## Table of elastic constant C44, longitudinal speed of sound and transverse speed of sound, crystals that contain titanium

This entry records calculated elastic constant C44, longitudinal speed of sound and transverse speed of sound for 10 crystals that contain titanium. All values were obtained with PET-OMat-S as implemented in UPET 0.3.1.

```
crystal      structure  C44 (GPa)  longitudinal speed of sound (km/s)  transverse speed of sound (km/s)
TiCo6Si3Pb3       P3m1         35                                 4.5                              1.99
Ti2Pt2SiGe         R3m         56                                 5.1                              2.60
TiMo3           P4/mmm         32                                 5.6                              2.36
TiCo6W           P-6m2         99                                 5.9                              3.30
Ti4NiP          P4/mcc         65                                 6.4                              3.23
HfTiN2          P4/mmm        111                                 6.8                              3.79
K2TiWO6         P4/mmm         95                                 7.5                              4.47
TiNb2CN2        I4/mmm        106                                 8.1                              4.57
Ti3CrC2       P6_3/mmc         76                                 8.2                              4.36
Ti2NbN3          P-3m1        168                                 8.4                              4.55
```

- Of the crystals in the table, Ti2NbN3 has the highest elastic constant C44 (168 GPa) and TiMo3 the lowest (32 GPa).
- There is a general tendency for the elastic constant C44 to be higher in crystals whose transverse speed of sound is higher.
- Comparing K2TiWO6 with HfTiN2 gives a counterexample. The transverse speed of sound is higher for K2TiWO6 (4.47 km/s against 3.79 km/s), while the elastic constant C44 is lower (95 GPa against 111 GPa).
- The mean elastic constant C44 is 128 GPa among the 3 crystals that contain nitrogen and 65 GPa among those that do not.
- TiNb2CN2 and Ti2NbN3 have nearly the same transverse speed of sound (4.57 km/s and 4.55 km/s) but clearly different values of the elastic constant C44 (106 GPa and 168 GPa).